Listed below are 13 crystals that contain titanium together with their density and volume per atom. These values were obtained from calculations with PET-MAD-S 1.6 performed in UPET. The mean atomic mass required no calculation of the crystal and was obtained from the formula alone.

```
crystal,structure,density (g/cm³),mean atomic mass (u),volume per atom (Å³)
Ti2SiGeO8,Immm,4.740,27.04,9.5
Ti3VC2N2,R3m,5.323,30.82,9.6
KLaTi2O6,P4/mmm,5.156,36.97,11.9
ZrHfTi6N8,P2/m,6.853,41.81,10.1
HfTi4N5,Immm,7.294,44.00,10.0
Ti3WN4,P-3m1,8.068,47.93,9.9
TiWO4,P2_1/c,7.534,49.28,10.9
Ti3Al4Mo3,Amm2,5.655,53.94,15.8
HfTiSi4,P2_1/m,6.174,56.45,15.2
PbTiO3,I4/mcm,8.266,60.61,12.2
TiNbInC,P-6m2,7.260,66.90,15.3
Hf2TiNbN4,Cmmm,10.512,69.22,10.9
TiTaAlRu,P4mm,9.465,89.22,15.7
```

On the whole, the volume per atom increased with the mean atomic mass, so that crystals with a higher mean atomic mass mostly had a larger volume per atom. A comparison of Hf2TiNbN4 and Ti3Al4Mo3 gave a contrary result: Hf2TiNbN4 had a higher mean atomic mass (69.22 u, against 53.94 u for Ti3Al4Mo3), but its volume per atom was smaller (10.9 Å³, against 15.8 Å³). The largest volume per atom in the table was found for Ti3Al4Mo3 (15.8 Å³), the smallest for Ti2SiGeO8 (9.5 Å³). The 5 crystals that contain nitrogen had a mean volume per atom of 10.1 Å³, against 13.3 Å³ for the others.